Computed mean nearest-neighbour distance, minimum direct gap and lattice parameter b for a set of crystals of space group Amm2 that contain oxygen

Calculations with PW91, carried out in VASP, gave the mean nearest-neighbour distance, minimum direct gap and lattice parameter b of 10 crystals of space group Amm2 that contain oxygen shown in the table. The values of mean atomic mass were taken from the formulas and were not part of the computed results.

| crystal | mean nearest-neighbour distance (Å) | minimum direct gap (eV) | mean atomic mass (u) | b (Å) |
|---|---|---|---|---|
| BaTiO3 | 2.0723 | 2.7 | 47 | 5.76 |
| KScHf2O6 | 2.0955 | 3.6 | 54 | 5.70 |
| PbTiO3 | 1.9878 | 2.6 | 61 | 5.69 |
| KLaHf2O6 | 2.1924 | 3.8 | 63 | 5.81 |
| ZrTiPb2O6 | 2.0377 | 2.2 | 65 | 8.02 |
| TiSnPb2O6 | 2.0392 | 1.7 | 68 | 7.77 |
| PbZrO3 | 2.1139 | 2.9 | 69 | 5.92 |
| KHf2BiO6 | 2.1463 | 3.8 | 70 | 5.81 |
| HfTiPb2O6 | 2.0433 | 2.2 | 74 | 8.03 |
| SnPbO3 | 2.1268 | 1.9 | 75 | 5.86 |

The largest lattice parameter b in the set belonged to HfTiPb2O6, at 8.03 Å, while PbTiO3 had the smallest lattice parameter b, at 5.69 Å. In most cases, a higher mean atomic mass was accompanied by a larger lattice parameter b.

For KHf2BiO6 and ZrTiPb2O6, the relation was reversed: KHf2BiO6 had the higher mean atomic mass (70 u, compared with 65 u), yet its lattice parameter b (5.81 Å) was smaller than that of ZrTiPb2O6 (8.02 Å). PbTiO3 and BaTiO3 were also an exception: PbTiO3 had the higher mean atomic mass (61 u against 47 u), yet its lattice parameter b was smaller than that of BaTiO3 (5.69 Å against 5.76 Å). For the 5 crystals that contain titanium, the lattice parameter b averaged 7.05 Å. The other crystals averaged 5.82 Å. For TiSnPb2O6 and PbZrO3, the mean atomic mass was almost equal, 68 u versus 69 u, while the lattice parameter b was 7.77 Å for TiSnPb2O6 and 5.92 Å for PbZrO3.